Density of states near the Fermi level, density and Fermi velocity of crystals that contain niobium

Here we consider 12 crystals that contain niobium and report their density of states near the Fermi level, density and Fermi velocity, which were calculated at the PBE+D3(BJ) level with VASP.

| crystal | structure | DOS within 0.2 eV of the Fermi level (states/eV per atom) | density (g/cm³) | mean Fermi velocity (×10⁵ m/s) |
|---|---|---|---|---|
| NbO2 | R3m | 0.77 | 5.635 | 2.2 |
| NbBiCl | P3m1 | 0.56 | 8.237 | 4.3 |
| NbSe2 | CdI2 type | 0.55 | 6.720 | 5.2 |
| NbAsBr | P3m1 | 0.71 | 6.497 | 3.6 |
| NbAs2 | I4/mmm | 0.46 | 8.279 | 8.1 |
| NbBiBr | P3m1 | 0.64 | 8.736 | 3.9 |
| NbSe2 | R-3m | 0.59 | 6.517 | 4.7 |
| NbS2 | R-3m | 0.56 | 4.601 | 4.6 |
| NbTe2 | R3m | 0.90 | 7.624 | 2.5 |
| NbPI | P3m1 | 0.99 | 6.354 | 3.0 |
| NbSbI | R3m | 1.00 | 7.166 | 2.6 |
| NbO2 | R-3m | 0.86 | 5.882 | 2.7 |

Among these crystals, NbAs2 has the highest Fermi velocity, at 8.1 ×10⁵ m/s, while NbO2 (R3m) has the lowest, at 2.2 ×10⁵ m/s. The Fermi velocity and the density of states near the Fermi level broadly move in opposite directions: where the Fermi velocity is higher, the density of states near the Fermi level is usually lower. Among the departures from this tendency is NbPI. Its Fermi velocity of 3.0 ×10⁵ m/s exceeds the 2.2 ×10⁵ m/s of NbO2 (R3m), whereas its density of states near the Fermi level (0.99 states/eV per atom) is higher than the 0.77 states/eV per atom found for NbO2 (R3m). A consistent rise in Fermi velocity appears down the group in the series NbO2 (R-3m) 2.7 ×10⁵ m/s, NbS2 4.6 ×10⁵ m/s, NbSe2 (R-3m) 4.7 ×10⁵ m/s.